Computed mean nearest-neighbour distance and formation energy across crystals that contain thallium

Listed are 13 crystals that contain thallium together with their mean nearest-neighbour distance and formation energy. The numbers come from calculations with r2SCAN, run in the unnamed plane-wave code. Unlike the other columns, the mean atomic mass comes from the formula alone and needs no calculation.

| crystal | structure | mean atomic mass (u) | mean nearest-neighbour distance (Å) | formation energy (eV/atom) |
|---|---|---|---|---|
| TlBi | zinc blende | 207 | 2.989 | 0.1638 |
| Mg2ZnTl | F-43m | 80 | 3.025 | 0.1353 |
| Tl2GeTe | I-42d | 152 | 2.763 | 0.0381 |
| Ti12TlSnPb2 | P-6m2 | 82 | 2.914 | -0.1541 |
| MgTl2As2 | R-3m | 117 | 2.806 | -0.1583 |
| TlAgSe2 | I-42d | 118 | 2.655 | -0.2519 |
| TlAgSe | Pnma | 130 | 2.863 | -0.3132 |
| Tl4Se3S | Fmm2 | 136 | 2.843 | -0.3651 |
| TlSe | I4/mcm | 142 | 2.897 | -0.3760 |
| ZrTlCuN2 | P-4m2 | 77 | 2.275 | -0.3794 |
| In3TlS4 | I-42m | 85 | 2.713 | -0.4128 |
| GaTlCu2S4 | I-42m | 66 | 2.336 | -0.5283 |
| Cs3TlSn2Cl12 | P-4m2 | 70 | 2.717 | -1.6617 |

The highest formation energy in the table belongs to TlBi, at 0.1638 eV/atom. At the other end, Cs3TlSn2Cl12 has the lowest formation energy, at -1.6617 eV/atom. As a rough rule in this set, the higher the formation energy, the larger the mean nearest-neighbour distance, with some pairs breaking the pattern. Compare Tl2GeTe with TlSe. The formation energy is 0.0381 eV/atom for Tl2GeTe and -0.3760 eV/atom for TlSe, so Tl2GeTe has the higher formation energy. Even so, its mean nearest-neighbour distance is smaller: 2.763 Å against 2.897 Å. Likewise, ZrTlCuN2 has a higher formation energy than Cs3TlSn2Cl12 (-0.3794 eV/atom and -1.6617 eV/atom), while its mean nearest-neighbour distance of 2.275 Å is smaller than the 2.717 Å found for Cs3TlSn2Cl12. TlSe and ZrTlCuN2 have nearly the same formation energy (-0.3760 eV/atom and -0.3794 eV/atom), but their mean nearest-neighbour distances differ clearly: 2.897 Å against 2.275 Å.